### Calculated mean nearest-neighbour distance and formation energy of crystals that contain aluminium

The table lists the mean nearest-neighbour distance and formation energy of 14 crystals that contain aluminium, as calculated with r2SCAN in the unnamed plane-wave code.

```json
[
  {"crystal": "MgHfAl2O6", "structure": "R32", "mean nearest-neighbour distance (Å)": 1.9038, "formation energy (eV/atom)": -3.24},
  {"crystal": "AlBiO3", "structure": "R-3", "mean nearest-neighbour distance (Å)": 1.9325, "formation energy (eV/atom)": -2.27},
  {"crystal": "ScAl2InN4", "structure": "P-42m", "mean nearest-neighbour distance (Å)": 1.9687, "formation energy (eV/atom)": -1.21},
  {"crystal": "AlGa2PN2", "structure": "P3m1", "mean nearest-neighbour distance (Å)": 2.0029, "formation energy (eV/atom)": -0.61},
  {"crystal": "Hf2Al3C4", "structure": "P6_3/mmc", "mean nearest-neighbour distance (Å)": 2.0951, "formation energy (eV/atom)": -0.67},
  {"crystal": "AlGa5As3P2N", "structure": "Cm", "mean nearest-neighbour distance (Å)": 2.2501, "formation energy (eV/atom)": -0.44},
  {"crystal": "Mg2AlAgSe4", "structure": "I-42m", "mean nearest-neighbour distance (Å)": 2.4735, "formation energy (eV/atom)": -1.11},
  {"crystal": "AlCu8", "structure": "I4/mmm", "mean nearest-neighbour distance (Å)": 2.5300, "formation energy (eV/atom)": -0.09},
  {"crystal": "Al2CuRh", "structure": "C2/m", "mean nearest-neighbour distance (Å)": 2.5636, "formation energy (eV/atom)": -0.48},
  {"crystal": "TiAlPt2", "structure": "P4mm", "mean nearest-neighbour distance (Å)": 2.5828, "formation energy (eV/atom)": -0.93},
  {"crystal": "NbAl6Mo", "structure": "Cmmm", "mean nearest-neighbour distance (Å)": 2.6718, "formation energy (eV/atom)": -0.40},
  {"crystal": "Al5W", "structure": "P6_322", "mean nearest-neighbour distance (Å)": 2.7378, "formation energy (eV/atom)": -0.19},
  {"crystal": "Ti2TaAl5", "structure": "P4/mmm", "mean nearest-neighbour distance (Å)": 2.7726, "formation energy (eV/atom)": -0.40},
  {"crystal": "Zr3AlIn2", "structure": "P4/mmm", "mean nearest-neighbour distance (Å)": 3.0419, "formation energy (eV/atom)": -0.46}
]
```

Values of mean nearest-neighbour distance extend from 1.9038 Å, calculated for MgHfAl2O6, up to 3.0419 Å, calculated for Zr3AlIn2. A general tendency is observed for the formation energy and the mean nearest-neighbour distance to rise together. One departure is seen for AlCu8, whose formation energy of -0.09 eV/atom is higher than the -0.46 eV/atom of Zr3AlIn2, while its mean nearest-neighbour distance of 2.5300 Å is smaller than the 3.0419 Å of Zr3AlIn2. Whether each of these crystals can actually be made is not established by such calculations. Some of them are known only on paper.